# Computed maximum zone-centre phonon frequency without LO shift and elastic constant C44 for a set of crystals that contain lanthanum

This memo collects calculated maximum zone-centre phonon frequency without LO shift and elastic constant C44 for 8 crystals that contain lanthanum. The calculations were run with MACE-MPA-0+D3(BJ) in MACE.

```json
[
  {"crystal": "LaScAl2O6 (P-3m1)", "max. phonon at Γ, no LO shift (cm⁻¹)": 799, "C44 (GPa)": 124.54},
  {"crystal": "LiLaSn2O6 (Fm-3m)", "max. phonon at Γ, no LO shift (cm⁻¹)": 847, "C44 (GPa)": 70.47},
  {"crystal": "La2LuYO6 (P3m1)", "max. phonon at Γ, no LO shift (cm⁻¹)": 578, "C44 (GPa)": 64.64},
  {"crystal": "LaSc2BiO6 (R3)", "max. phonon at Γ, no LO shift (cm⁻¹)": 649, "C44 (GPa)": 61.44},
  {"crystal": "NaLaAu4O8 (I-4)", "max. phonon at Γ, no LO shift (cm⁻¹)": 600, "C44 (GPa)": 39.25},
  {"crystal": "La2SnPbO6 (R-3)", "max. phonon at Γ, no LO shift (cm⁻¹)": 571, "C44 (GPa)": 31.75},
  {"crystal": "CsLaTe2 (R-3m)", "max. phonon at Γ, no LO shift (cm⁻¹)": 136, "C44 (GPa)": 17.22},
  {"crystal": "LaYGeI2 (R3m)", "max. phonon at Γ, no LO shift (cm⁻¹)": 197, "C44 (GPa)": 11.37}
]
```

In most cases, a higher maximum zone-centre phonon frequency without LO shift goes together with a higher elastic constant C44. Compare LiLaSn2O6 and LaScAl2O6: the maximum zone-centre phonon frequency without LO shift is higher for LiLaSn2O6 (847 cm⁻¹ as opposed to 799 cm⁻¹), yet the elastic constant C44 of LiLaSn2O6 is lower, at 70.47 GPa against 124.54 GPa. At the upper end of the elastic constant C44 values is LaScAl2O6, with 124.54 GPa. At the lower end is LaYGeI2, with 11.37 GPa.